# Computed density and mean nearest-neighbour distance of crystals of space group Pmmm

Using MACE at the MACE-MPA-0 level, we obtain the density and mean nearest-neighbour distance of 14 crystals of space group Pmmm, listed in the table. We compute the mean atomic mass from the formula rather than from the simulations.

| crystal | mean atomic mass (u) | density (g/cm³) | mean nearest-neighbour distance (Å) |
|---|---|---|---|
| Mg2ZnO3 | 27.0 | 4.559 | 2.134 |
| MgZnO2 | 30.4 | 5.085 | 2.132 |
| SiGe3O8 | 31.2 | 5.576 | 1.862 |
| Si2GeSnO8 | 31.3 | 5.423 | 1.840 |
| Ti3Al5 | 34.8 | 3.624 | 2.760 |
| VFe2CoN | 47.1 | 7.292 | 2.032 |
| Ga3InN4 | 47.5 | 7.455 | 2.143 |
| VFeCo2N | 47.7 | 7.572 | 2.013 |
| TaNbV2Si4 | 61.0 | 7.035 | 2.529 |
| Hf2TiTaSi4 | 87.3 | 8.822 | 2.626 |
| Co3W | 90.2 | 12.570 | 2.480 |
| CuPd2Sn | 98.8 | 10.272 | 2.773 |
| CoNiW2 | 121.3 | 15.216 | 2.640 |
| AuPd3Pt | 142.3 | 14.792 | 2.797 |

The density is highest for CoNiW2, at 15.216 g/cm³, and lowest for Ti3Al5, at 3.624 g/cm³. The mean atomic mass and the density tend to move together: where the mean atomic mass is higher, the density is usually higher too. A comparison of Ti3Al5 and MgZnO2 runs against this tendency. Ti3Al5 has the higher mean atomic mass of the two (34.8 u against 30.4 u), while its density (3.624 g/cm³) is lower than that of MgZnO2 (5.085 g/cm³). Although Ti3Al5 has the heavier atoms, its density is lower than that of MgZnO2. Each atom in Ti3Al5 occupies 15.954 Å³, compared with 9.935 Å³ in MgZnO2, and this larger volume outweighs the extra mass. The mean density is 5.161 g/cm³ among the 4 crystals that contain oxygen and 9.465 g/cm³ among the others.